Values of substitution energy, maximum atomic spin moment, density of states near the Fermi level and distance to the site's neighbours in molybdenum-doped crystals

This table covers 6 molybdenum-doped crystals. Their substitution energy, maximum atomic spin moment, density of states near the Fermi level and distance to the site's neighbours were obtained from calculations with PBE in the unnamed code.

| crystal | crystal structure | defect | substitution energy (eV) | max. spin moment of an atom (μB) | DOS within 0.4 eV of the Fermi level (states/eV per atom) | mean distance to neighbours (Å) |
|---|---|---|---|---|---|---|
| TiAu4 | I4/m | Mo-doped, cell of 30 atoms | 2.80 | 1.69 | 0.60 | 2.904 |
| Fe2CoNiB4 | Pm | Mo-doped, cell of 32 atoms | 0.66 | 1.11 | 0.58 | 2.234 |
| ScFeGe | P-62m | Mo-doped, cell of 27 atoms | 0.58 | 2.11 | 0.92 | 2.637 |
| Mn2AlB2 | Cmmm | Mo-doped, cell of 25 atoms | 0.51 | 0.54 | 0.57 | 2.237 |
| TaAlRu2 | P4/mmm | Mo-doped, cell of 32 atoms | 1.49 | 0.44 | 0.34 | 2.700 |
| V5Si3 | P6_3/mcm | Mo-doped, cell of 32 atoms | 0.62 | 0.11 | 0.97 | 2.518 |

Across the table, the density of states near the Fermi level and the maximum atomic spin moment vary without a recognizable connection. Of all entries, the highest density of states near the Fermi level belongs to Mo-doped V5Si3 (0.97 states/eV per atom) and the lowest density of states near the Fermi level to Mo-doped TaAlRu2 (0.34 states/eV per atom). Defect energies are stated for neutral defects, with atoms exchanged against the pure elements.